The 7 nitrogen vacancies in crystals that contain oxygen in this table are compared by maximum atomic spin moment and gap between filled and empty levels. The calculations used HSE06@PBE and were run in GPAW. The crystal structures were relaxed beforehand with PBEsol.

| crystal | crystal structure | defect | max. spin moment of an atom (μB) | gap between filled and empty levels (eV) |
|---|---|---|---|---|
| Ge2N2O | Cmc2_1 | N vacancy, cell of 29 atoms | 0.108 | 0.89 |
| SiGeN2O | Cm | N vacancy (next to 2 Ge and 1 Si), cell of 29 atoms | 0.120 | 1.09 |
| Si2N2O | Cmc2_1 | N vacancy, cell of 29 atoms | 0.177 | 1.67 |
| Al3NO3 | R-3m | N vacancy, cell of 55 atoms | 0.179 | 1.17 |
| NaNO3 | R-3c | N vacancy, cell of 39 atoms | 0.264 | 3.32 |
| LiNO3 | R-3c | N vacancy, cell of 39 atoms | 0.268 | 3.24 |
| Na2LiN3O6 | Imm2 | N vacancy (2-fold site), cell of 23 atoms | 0.309 | 2.66 |

There is a general tendency for the gap between filled and empty levels to be larger where the maximum atomic spin moment is larger. Compare the N vacancy in Na2LiN3O6 (maximum atomic spin moment 0.309 μB, gap between filled and empty levels 2.66 eV) with the N vacancy in NaNO3 (maximum atomic spin moment 0.264 μB, gap between filled and empty levels 3.32 eV). The maximum atomic spin moment is larger for the N vacancy in Na2LiN3O6, but the gap between filled and empty levels is smaller, contrary to the tendency.